**Overview of ionisation energy, electron affinity and minimum direct gap in films with (10-10) faces**

The table lists the ionisation energy, electron affinity and minimum direct gap of 12 films with (10-10) faces, calculated with PBEsol in GPAW.

```
crystal           crystal structure                     film  ionisation energy (eV)  electron affinity (eV)  minimum direct gap (eV)
NaSrAs(10-10)                 P-62m                   13.5 Å                    2.80                    2.32                      0.5
Sn(10-10)                  P6_3/mmc         12.0 Å, H-capped                    4.43                    4.19                      0.2
Si(10-10)                  P6_3/mmc         13.3 Å, H-capped                    4.46                    3.88                      0.6
Ba3BrCl5(10-10)                   –  14 Å, Br at the surface                    6.92                    2.55                      4.4
BP(10-10)                  wurtzite                    5.5 Å                    5.44                    4.59                      1.6
ScAl2InO6(10-10)              P-3m1                    5.6 Å                    6.42                    4.02                      2.4
CuI(10-10)                 wurtzite                   10.9 Å                    4.65                    3.13                      1.5
GaInS3(10-10)                   R32                    7.3 Å                    6.17                    4.80                      1.4
Ge3Sn(10-10)                  P-3m1          7.2 Å, H-capped                    4.42                    3.82                      0.6
Ca2PbF6(10-10)                P-3m1                    6.8 Å                    6.82                    2.19                      5.0
AlN(10-10)                 wurtzite                    8.1 Å                    5.71                    3.12                      2.7
GeC(10-10)                 wurtzite         11.2 Å, H-capped                    4.38                    1.87                      2.5
```

As a rule, the minimum direct gap rises as the ionisation energy rises, although individual crystals deviate. Compare GaInS3(10-10) and GeC(10-10): the ionisation energy is 6.17 eV for GaInS3(10-10) and 4.38 eV for GeC(10-10), so GaInS3(10-10) has the higher ionisation energy. Its minimum direct gap is nevertheless smaller, at 1.4 eV against 2.5 eV.